Volume per atom, band gap and density of crystals of two elements

The table below lists the volume per atom, band gap and density of 11 crystals of two elements, calculated with SCAN+rVV10 in VASP. No calculation was needed for the mean atomic mass, which followed from the formula.

```
crystal  structure  volume per atom (Å³)  band gap (eV)  mean atomic mass (u)  density (g/cm³)
AlCu3        Fm-3m                11.763            0.0                  54.4             7.68
AlPt        P4/mmm                13.882            0.0                 111.0            13.28
TiSi2         Fddd                13.945            0.0                  34.7             4.13
MoP        WC type                14.263            0.0                  63.5             7.39
TaSi2         Fddd                14.341            0.0                  79.0             9.15
TaP         I4_1md                15.457            0.0                 106.0            11.38
HfS2     CdI2 type                22.053            1.3                  80.9             6.09
Al2S3       I4_1md                23.434            3.6                  30.0             2.13
Ga2S3       I4_1md                23.948            3.0                  47.1             3.27
AsS           C2/c                25.014            1.9                  53.5             3.55
In2S3       I4_1md                29.688            2.3                  65.2             3.64
```

The upper end of the density range was 13.28 g/cm³, for AlPt. The lower end was 2.13 g/cm³, for Al2S3. In most cases, the crystals with the larger band gap showed the lower density. The trend did not hold for HfS2 compared with TiSi2. Although HfS2 had the larger band gap (1.3 eV versus 0.0 eV), its density (6.09 g/cm³) was higher than that of TiSi2 (4.13 g/cm³).